# Elastic constant C13, lattice parameter a and Poisson's ratio of crystals of space group P-4m2 that contain carbon

Here are 12 crystals of space group P-4m2 that contain carbon. For each one the table gives the elastic constant C13, lattice parameter a and Poisson's ratio. These are calculated values, from MACE-MPA-0 runs in MACE.

| crystal | C13 (GPa) | a (Å) | Poisson's ratio |
|---|---|---|---|
| VWC2 | 161 | 3.19 | 0.429 |
| ZrSnC2 | 92 | 3.62 | 0.391 |
| TaSiC2 | 115 | 3.19 | 0.380 |
| TaSnC2 | 93 | 3.54 | 0.359 |
| WGeC2 | 182 | 3.23 | 0.357 |
| WSiC2 | 157 | 3.13 | 0.343 |
| NbSnC2 | 70 | 3.52 | 0.336 |
| Mg2Co3Pd3C2 | 97 | 3.95 | 0.336 |
| Mg2Co3Cu3C2 | 100 | 3.82 | 0.334 |
| NbSi3C4 | 130 | 3.15 | 0.323 |
| TiSi3C4 | 143 | 3.15 | 0.286 |
| Al2CO | 122 | 3.25 | 0.273 |

Crystals with a larger lattice parameter a tend to have a lower elastic constant C13. The rule is not strict. WGeC2 is an exception. Its lattice parameter a is larger than that of NbSi3C4 (3.23 Å against 3.15 Å). Yet its elastic constant C13 is higher: 182 GPa against 130 GPa. With 3.23 Å and 3.25 Å, WGeC2 and Al2CO are nearly level in lattice parameter a. In elastic constant C13 they differ clearly: 182 GPa against 122 GPa. Split the table in two. The 3 crystals that contain tungsten have a mean elastic constant C13 of 167 GPa. The others have a mean of 107 GPa.